## Table of formation energy, elastic constant C13 and elastic constant C12 for crystals that contain zirconium

The table lists the formation energy, elastic constant C13 and elastic constant C12 of 10 crystals that contain zirconium, calculated with r2SCAN in VASP.

```
crystal             formation energy (eV/atom)  C13 (GPa)  C12 (GPa)
Ba2ZrTiO6 (P4/mmm)                       −3.54      97.37     102.35
ZrTaSi2 (P4/mmm)                         −0.38      45.03     150.89
BaCaZr2O6 (P4/mmm)                       −3.55      78.81      85.96
ZrH2 (I4/mmm)                            −0.64     109.68      97.04
ZrHfC2 (P4/mmm)                          −1.12     111.53     129.39
ZrNbC2 (P-3m1)                           −0.89     149.84     128.89
ZrHfCN (P4/mmm)                          −1.63     111.48     151.30
ZrTiPb2O6 (P4/mmm)                       −2.62     107.46     136.50
ZrCrN2 (P4/mmm)                          −1.36     124.41     121.19
ZrAg (P4/nmm)                            −0.13      95.09      92.79
```

In this set, the elastic constant C12 did not follow the elastic constant C13 in any recognisable pattern. ZrH2 (109.68 GPa) and ZrHfC2 (111.53 GPa) were close in elastic constant C13 but far apart in elastic constant C12, at 97.04 GPa and 129.39 GPa. The elastic constant C12 ranged from 85.96 GPa for BaCaZr2O6 to 151.30 GPa for ZrHfCN. Across the table, the 3 crystals that contain carbon had a mean elastic constant C12 of 136.53 GPa, and the others one of 112.39 GPa.